Table: surface energy and mean nearest-neighbour distance for films with (100) faces

The following table gives the surface energy and mean nearest-neighbour distance of 6 films with (100) faces. Every value in it was calculated with MACE-MPA-0 in MACE.

```
crystal        crystal structure    film  surface energy (J/m²)  mean nearest-neighbour distance (Å)
TiTaRu2(100)                Pmma   6.7 Å                   2.03                                2.656
YMnAs2(100)               P4/nmm   5.8 Å                   1.13                                2.621
CaCu2Si2(100)             I4/mmm   6.1 Å                   1.14                                2.508
AlCu(100)                   C2/m  11.0 Å                   1.42                                2.480
Ru2SiGe(100)                P2_1  14.4 Å                   1.74                                2.459
ThFe2SiC(100)               Cmcm   7.7 Å                   1.81                                2.069
```

Knowing the mean nearest-neighbour distance of a crystal in this table tells us little about its surface energy. At one end of the range in mean nearest-neighbour distance stands TiTaRu2(100) with 2.656 Å, at the other ThFe2SiC(100) with 2.069 Å.